## Crystals of four elements compared by mean nearest-neighbour distance, formation energy and density

For a first look at crystals of four elements, the table shows the mean nearest-neighbour distance, formation energy and density of 12 of them, as calculated with PBE in VASP. The mean atomic mass in the table is not a result of the calculations. It follows directly from the chemical formula.

| crystal | structure | mean atomic mass (u) | mean nearest-neighbour distance (Å) | formation energy (eV/atom) | density (g/cm³) |
|---|---|---|---|---|---|
| Na3ScCl4F2 | I4/mmm | 29 | 2.365 | -2.30 | 1.592 |
| HfSi2GeSe8 | P3m1 | 78 | 2.300 | -0.09 | 2.589 |
| CsK3Ag2Bi2 | Pm | 110 | 3.283 | -0.33 | 4.647 |
| Al2In2Sb3N | Pmm2 | 83 | 2.422 | 0.02 | 5.192 |
| In8Sb6AsP | Imm2 | 110 | 2.753 | -0.12 | 5.311 |
| Zn2CdHg2Te5 | Imm2 | 128 | 2.748 | -0.33 | 6.337 |
| Zn2PbBiP | P4mm | 116 | 2.726 | 0.09 | 7.229 |
| Y3Ag3Si2Pb | P-6 | 95 | 2.833 | -0.52 | 7.258 |
| La2GePbO6 | I4/m | 65 | 2.071 | -2.28 | 7.416 |
| ZrHfCo4Si4 | C2/m | 62 | 2.367 | -0.79 | 7.632 |
| Al2GaNi2Pt | Cmmm | 73 | 2.522 | -0.61 | 9.133 |
| CdW6PbSe6 | P-6 | 135 | 2.758 | -0.16 | 9.886 |

Of all the crystals in the table, CsK3Ag2Bi2 has the largest mean nearest-neighbour distance, 3.283 Å, and La2GePbO6 has the smallest, 2.071 Å. There is a tendency here: a higher mean atomic mass usually goes along with a larger mean nearest-neighbour distance. Here is one case that does not fit: the mean atomic mass is 128 u for Zn2CdHg2Te5 and 95 u for Y3Ag3Si2Pb, while the mean nearest-neighbour distance is 2.748 Å for Zn2CdHg2Te5 and 2.833 Å for Y3Ag3Si2Pb, so Zn2CdHg2Te5 has the smaller mean nearest-neighbour distance of the two. Keep in mind that calculations like these don't tell us whether all of these crystals can actually be made. Some of them exist only on paper.